Crystals that contain nickel compared by volume per atom, maximum zone-centre phonon frequency without LO shift and minimum optical phonon frequency

We calculated the volume per atom, maximum zone-centre phonon frequency without LO shift and minimum optical phonon frequency of 9 crystals that contain nickel with SevenNet-0, running the calculations in SevenNet. The table gathers the results. The mean atomic mass was not calculated in the usual sense. You can get it from the formula alone.

```
crystal      structure  volume per atom (Å³)  max. phonon at Γ, no LO shift (cm⁻¹)  mean atomic mass (u)  min. optical phonon at Γ (cm⁻¹)
Ce2ZrNiO6        Fm-3m                13.274                                 826.1                    53                          -294.81
Fe2Co3Ni            Cm                10.903                                 254.7                    58                           -40.13
Fe2CoNi3Pd2       C2/m                12.146                                 258.8                    70                            38.14
CoNi2RuSi8          Cm                13.685                                 339.9                    42                            39.15
Co3Ni3Pd           R3m                11.763                                 289.0                    66                            45.70
Fe2NiCu           R-3m                11.237                                 262.8                    58                            65.48
Ni5Cu3            R-3m                11.055                                 292.7                    61                           113.61
Ni2O3             R-3c                 9.544                                 356.0                    33                           125.08
CoNi            P4/mmm                10.814                                 265.1                    59                           177.54
```

For minimum optical phonon frequency, the table runs from -294.81 cm⁻¹ for Ce2ZrNiO6 up to 177.54 cm⁻¹ for CoNi. There is a tendency here, though not a strict law. A larger volume per atom generally goes with a lower minimum optical phonon frequency.

Co3Ni3Pd and Fe2Co3Ni run against this tendency. Co3Ni3Pd has the larger volume per atom of the two (11.763 Å³ and 10.903 Å³), while its minimum optical phonon frequency is higher (45.70 cm⁻¹ and -40.13 cm⁻¹). Fe2Co3Ni and CoNi have nearly the same volume per atom, 10.903 Å³ and 10.814 Å³, but clearly different minimum optical phonon frequency: -40.13 cm⁻¹ against 177.54 cm⁻¹. Look first for negative entries among the phonon frequencies. Each one stands for an imaginary frequency, which shows that this form of the structure is not stable. Calculations like these do not tell us whether all of these crystals can actually be made. Some of them exist only on paper.